Volume per atom, formation energy and density in crystals of space group P-62m

Calculations with LDA, performed in Quantum ESPRESSO, provide the volume per atom, formation energy and density of 16 crystals of space group P-62m, which are shown in the table.

| crystal | volume per atom (Å³) | formation energy (eV/atom) | density (g/cm³) |
|---|---|---|---|
| Zr6MnTe2 | 20.1 | -0.5673 | 7.9 |
| CoRu2 | 12.0 | 0.0885 | 12.0 |
| Zr3Al3NiCu2 | 15.5 | -0.5619 | 6.4 |
| Zr3Al3Cu2Pd | 16.1 | -0.6055 | 6.7 |
| PtRu2 | 13.6 | 0.0556 | 16.1 |
| Mg4AsCl5 | 23.8 | -1.5879 | 2.4 |
| Cs5SeCl3 | 53.6 | -1.5844 | 2.9 |
| Mg4AsBr3Cl2 | 25.2 | -1.4759 | 3.2 |
| Hf3Ti2MoN6 | 10.1 | -1.9149 | 11.1 |
| Zr3Al3Cu2Rh | 16.0 | -0.6163 | 6.7 |
| Zr6VTe2 | 20.5 | -0.5031 | 7.7 |
| NiRu2 | 12.2 | 0.1152 | 11.8 |
| Mg4AsBr5 | 27.5 | -1.3854 | 3.5 |
| Zr6TiTe2 | 20.8 | -0.4972 | 7.5 |
| K5SeCl3 | 40.3 | -1.5546 | 1.7 |
| Zr6NiTe2 | 20.2 | -0.6619 | 7.9 |

Crystals with a higher density tend to have a smaller volume per atom, although the relation is not strict. A case that does not fit is that of Zr6VTe2 and Zr3Al3NiCu2. The density is 7.7 g/cm³ for Zr6VTe2 and 6.4 g/cm³ for Zr3Al3NiCu2, and the volume per atom is 20.5 Å³ and 15.5 Å³, so the crystal with the higher density here has the larger volume per atom. Zr6VTe2 takes up more volume per atom than Zr3Al3NiCu2, yet it is denser. The reason is the mean atomic mass, which is 94.83 u for Zr6VTe2 and 60.04 u for Zr3Al3NiCu2. Likewise, PtRu2 has a higher density than Hf3Ti2MoN6 (16.1 g/cm³ and 11.1 g/cm³, respectively), and yet its volume per atom is larger, with 13.6 Å³ compared with 10.1 Å³. The atoms of PtRu2 are heavier on average than those of Hf3Ti2MoN6, at 132.41 u against 67.60 u. This is why PtRu2 is denser even though each of its atoms occupies more volume. The highest density in the table belongs to PtRu2 (16.1 g/cm³), while K5SeCl3 has the lowest (1.7 g/cm³). If the table is divided into the 3 crystals that contain ruthenium and the others, the mean density of the two groups is 13.3 g/cm³ and 5.8 g/cm³ respectively.